Crystals of space group R-3m and their formation energy, band gap, mean nearest-neighbour distance and maximum zone-centre phonon frequency without LO shift

Calculations with the unnamed plane-wave code at the r2SCAN level furnish the formation energy, band gap, mean nearest-neighbour distance and maximum zone-centre phonon frequency without LO shift of the 9 crystals of space group R-3m collected in the following table.

```
crystal   formation energy (eV/atom)  band gap (eV)  mean nearest-neighbour distance (Å)  max. phonon at Γ, no LO shift (cm⁻¹)
ThP2C                          -0.07          0.000                                 2.00                                1131.9
ZrTaGe2                        -0.42          0.000                                 2.65                                 247.7
InBP2                           0.48          0.000                                 2.38                                 404.2
NbSn3S8                        -0.62          0.000                                 2.53                                 342.0
GaSb                           -0.15          0.266                                 2.57                                 247.4
SnPb6Se7                       -0.64          0.468                                 3.07                                 153.8
Sc4GaN5                        -1.78          0.744                                 2.21                                 683.1
Sn2SeS3                        -0.49          1.077                                 2.60                                 311.6
GaAgO2                         -1.42          1.095                                 2.02                                 670.4
```

The band gap and the formation energy broadly move in opposite directions: where the one is larger, the other is usually lower. Compare GaSb with NbSn3S8. With 0.266 eV against 0.000 eV, GaSb has a larger band gap, yet its formation energy of -0.15 eV/atom is higher than the -0.62 eV/atom of NbSn3S8. The 3 crystals that contain gallium have a mean band gap of 0.702 eV, the remainder one of 0.258 eV. With band gaps of 1.077 eV and 1.095 eV, Sn2SeS3 and GaAgO2 are hardly distinguishable in this respect, yet the formation energy is -0.49 eV/atom for the one and -1.42 eV/atom for the other.